### Computed transverse speed of sound and longitudinal speed of sound for a set of crystals that contain nickel

The following table holds results for 8 crystals that contain nickel, namely their transverse speed of sound and longitudinal speed of sound. These were computed with EAM in LAMMPS. The mean atomic mass follows from the formula of each crystal, so it is known before any calculation is run.

| crystal | structure | transverse speed of sound (km/s) | longitudinal speed of sound (km/s) | mean atomic mass (u) |
|---|---|---|---|---|
| Fe2Ni2AuPt3 | Pmm2 | 1.80 | 4.061 | 126.4 |
| CoNiPt2 | Pmm2 | 1.84 | 4.220 | 126.9 |
| Al2Ni5Pt | I4/mmm | 2.11 | 4.472 | 67.8 |
| Fe3Ni2 | C2/m | 2.27 | 4.873 | 57.0 |
| CoNi12PdPt2 | Fmm2 | 2.39 | 4.880 | 78.7 |
| FeNi2Mo2 | C2/m | 2.68 | 5.127 | 73.0 |
| FeCoNi2 | Pmmm | 2.73 | 5.356 | 58.0 |
| FeNi6 | C2/m | 2.95 | 5.549 | 58.3 |

The order of the crystals by longitudinal speed of sound is the same as their order by transverse speed of sound, for every crystal in the table.